# Calculated volume per atom and net spin moment per atom for crystals that contain cobalt

We calculate the volume per atom and net spin moment per atom of 7 crystals that contain cobalt with PBEsol, running the unnamed code, and collect the results in this table. The mean atomic mass does not come from the calculations. It follows directly from the formula. These calculations do not show whether all of these crystals can be made, and some exist only on paper.

| crystal | volume per atom (Å³) | mean atomic mass (u) | net moment per atom (μB) |
|---|---|---|---|
| Li2FeCoO4 (I-4m2) | 7.995 | 24.1 | 0.4 |
| La2MnCoPb2 (P-4m2) | 24.881 | 134.3 | 0.8 |
| MnCo3Pd2Pt2 (Pmmm) | 12.939 | 104.3 | 1.1 |
| MnCoB2 (I-4m2) | 7.797 | 33.9 | 0.4 |
| CoRu2Sn (P4_2/mmc) | 14.230 | 94.9 | 0.6 |
| Co2Ni3Cu (C2/m) | 10.540 | 59.6 | 0.8 |
| Y2CoNiO6 (P-6m2) | 11.814 | 39.1 | 0.2 |

The data show a tendency for the mean atomic mass to follow the net spin moment per atom, so crystals with a larger net spin moment per atom mostly show a higher mean atomic mass. Compare Li2FeCoO4 with Y2CoNiO6: Li2FeCoO4 has a larger net spin moment per atom (0.4 μB against 0.2 μB), and still its mean atomic mass is lower (24.1 u against 39.1 u). MnCo3Pd2Pt2 has the largest net spin moment per atom in the table, at 1.1 μB, and Y2CoNiO6 has the smallest, at 0.2 μB. For the 3 crystals that contain manganese, the net spin moment per atom averages 0.8 μB, compared with 0.5 μB for the rest.